The table below lists the maximum atomic spin moment and gap between filled and empty levels of 10 point defects in crystals that contain strontium, all calculated with PBEsol in SIESTA. Before these calculations, all structures were relaxed with r2SCAN.

```
crystal,crystal structure,defect,max. spin moment of an atom (μB),gap between filled and empty levels (eV)
Sr3AlO4F,I4/mcm,"Cd-doped, cell of 36 atoms",0.203,0.055
SrWO4,I4_1/a,"W vacancy, cell of 23 atoms",1.486,1.694
Sr3Te2Se,P-6m2,"Se vacancy, cell of 23 atoms",0.000,0.339
SrTa2O6,P4/mmm,"Ta vacancy, cell of 35 atoms",0.343,0.920
Sr2FeH6,Fm-3m,"H vacancy, cell of 35 atoms",0.605,0.564
Sr2ZrTiO6,I4/m,"Zr vacancy, cell of 39 atoms",0.633,0.000
Sr2TaInO6,C2/m,"Sr vacancy, cell of 29 atoms",0.339,0.000
SrTiO3,cubic perovskite,"C-doped, cell of 40 atoms",1.305,0.000
SrCaO4,C2,"La-doped, cell of 54 atoms",0.510,1.051
SrMg2N2,P4mm,"Si-doped, cell of 40 atoms",0.476,0.061
```

The Ta vacancy in SrTa2O6 and the Sr vacancy in Sr2TaInO6 have nearly the same maximum atomic spin moment (0.343 μB and 0.339 μB) but clearly different gaps between filled and empty levels (0.920 eV and 0.000 eV). No clear relation between the maximum atomic spin moment and the gap between filled and empty levels is apparent in this table.